# Bulk modulus, Debye temperature, shear modulus and density for a set of crystals that contain sulfur

Below are the bulk modulus, Debye temperature, shear modulus and density of 13 crystals that contain sulfur. All values come from SevenNet-0+D3(BJ) calculations run in SevenNet 0.13.0.

| crystal | structure | bulk modulus (GPa) | elastic Debye temperature (K) | shear modulus (GPa) | density (g/cm³) |
|---|---|---|---|---|---|
| Zr3HfS8 | P-43m | 124.91 | 228.64 | 16.4 | 4.872 |
| CuBSeS | P-4 | 105.62 | 335.77 | 31.2 | 5.094 |
| Al2GaInS6 | R3 | 88.66 | 372.42 | 33.8 | 3.914 |
| YAgSO | Pmm2 | 79.39 | 271.93 | 25.3 | 5.472 |
| GaCuS2 | Ama2 | 73.08 | 285.87 | 22.6 | 4.445 |
| GaCuS2 | Amm2 | 67.23 | 261.90 | 18.8 | 4.402 |
| CuInS2 | Ama2 | 65.86 | 219.04 | 15.5 | 4.841 |
| Ge4SN4O | Cm | 63.63 | 432.65 | 46.5 | 4.530 |
| In2CuAgS4 | Ama2 | 57.87 | 182.57 | 11.4 | 4.864 |
| CdHg4S5 | I-4m2 | 54.46 | 124.30 | 8.1 | 6.894 |
| Cd2HgSeS2 | Imm2 | 53.59 | 146.32 | 9.9 | 5.905 |
| HgS | zinc blende | 52.99 | 113.24 | 7.3 | 7.423 |
| ZnGa2Se2S2 | Cmm2 | 47.87 | 265.21 | 23.0 | 4.580 |

There is a tendency for a higher Debye temperature to come with a lower density, with some exceptions. The trend does not hold for CuBSeS and GaCuS2 (Amm2). The Debye temperature is 335.77 K for CuBSeS and 261.90 K for GaCuS2 (Amm2), while the density is 5.094 g/cm³ for CuBSeS, which is higher than the 4.402 g/cm³ of GaCuS2 (Amm2). We see this again when comparing YAgSO with CuInS2. The Debye temperature is 271.93 K for YAgSO and 219.04 K for CuInS2, and the density is 5.472 g/cm³ and 4.841 g/cm³ respectively, so YAgSO combines the higher Debye temperature with the higher density of the two. Among the 3 crystals that contain mercury, the mean density comes to 6.741 g/cm³. The other crystals reach a mean of 4.701 g/cm³.